### Volume per atom and shortest interatomic distance of crystals with the rock-salt structure

For 14 crystals with the rock-salt structure, I calculated volume per atom and shortest interatomic distance with PBE in the unnamed code, and the table collects them.

```
crystal	volume per atom (Å³)	shortest distance (Å)
RbBr	43.20	3.509
SnSe	27.83	3.030
CaSe	26.44	2.979
BeTe	19.25	2.681
YN	14.76	2.453
HfC	12.58	2.326
ZrN	12.13	2.298
HfN	11.76	2.274
MnO	10.93	2.219
NbN	10.81	2.211
TaN	10.77	2.208
MgO	9.63	2.127
CoO	9.74	2.123
LiF	8.42	2.034
```

Mostly, the crystals with a larger volume per atom also show a larger shortest interatomic distance. Compare CoO with MgO: CoO has the larger volume per atom, 9.74 Å³ against 9.63 Å³, while its shortest interatomic distance of 2.123 Å is smaller than the 2.127 Å of MgO. Of all entries, RbBr shows the largest volume per atom, 43.20 Å³, and LiF the smallest, 8.42 Å³.

Keep in mind that volumes from PBE are usually a bit larger than measured ones, which makes the densities slightly too low.